The table lists the mean nearest-neighbour distance, density and formation energy of 8 crystals of three elements. All values were calculated with SevenNet-0 in SevenNet.

| crystal | structure | mean nearest-neighbour distance (Å) | density (g/cm³) | formation energy (eV/atom) |
|---|---|---|---|---|
| Zr3Mo3Bi2 | R32 | 2.810 | 9.8 | 0.11 |
| NbAl10Mo | R-3 | 2.782 | 4.0 | -0.30 |
| MnNi4Cu3 | I4/mmm | 2.527 | 8.6 | -0.01 |
| AlGa4P5 | Imm2 | 2.381 | 3.7 | -0.47 |
| PbZrO3 | Pbam | 2.178 | 7.7 | -2.47 |
| YAlO3 | cubic perovskite | 2.012 | 5.3 | -3.23 |
| YNbO4 | C2/c | 1.979 | 5.3 | -3.13 |
| TiSiO4 | C222_1 | 1.691 | 2.0 | -2.94 |

The table shows a tendency. The mean nearest-neighbour distance mostly grows with the formation energy. TiSiO4 and YAlO3 form an exception. TiSiO4 has the higher formation energy of the two, with -2.94 eV/atom against -3.23 eV/atom. Its mean nearest-neighbour distance, however, is smaller, with 1.691 Å against 2.012 Å. Zr3Mo3Bi2 has the largest mean nearest-neighbour distance in the table, at 2.810 Å. TiSiO4 has the smallest, at 1.691 Å.